### Films that contain oxygen: band gap and electron affinity

For each of 6 films that contain oxygen, the table shows the band gap and electron affinity. These are calculated values (PBEsol, CP2K). All structures had been relaxed with LDA before these calculations.

```
crystal          crystal structure    film  band gap (eV)  electron affinity (eV)
MgO(001)                 rock salt  12.5 Å           3.94                    1.23
LiNbO3(11-20)                  R3c   5.1 Å           3.56                    3.25
ZrO2(100)                 P4_2/nmc   8.9 Å           3.14                    2.06
HfO2(010)                   P2_1/c   7.7 Å           2.02                    1.58
InGaZnO4(11-20)                R3m   6.6 Å           1.64                    4.69
Cu3AgO2(110)                  Cmce   8.7 Å           0.25                    5.35
```

Where the electron affinity is larger, the band gap is usually smaller. The tendency does not hold for LiNbO3(11-20) and HfO2(010). With 3.25 eV, LiNbO3(11-20) has a larger electron affinity than HfO2(010) (1.58 eV), while its band gap, 3.56 eV, is larger than that of HfO2(010) (2.02 eV). The range of electron affinity runs from 1.23 eV for MgO(001) up to 5.35 eV for Cu3AgO2(110).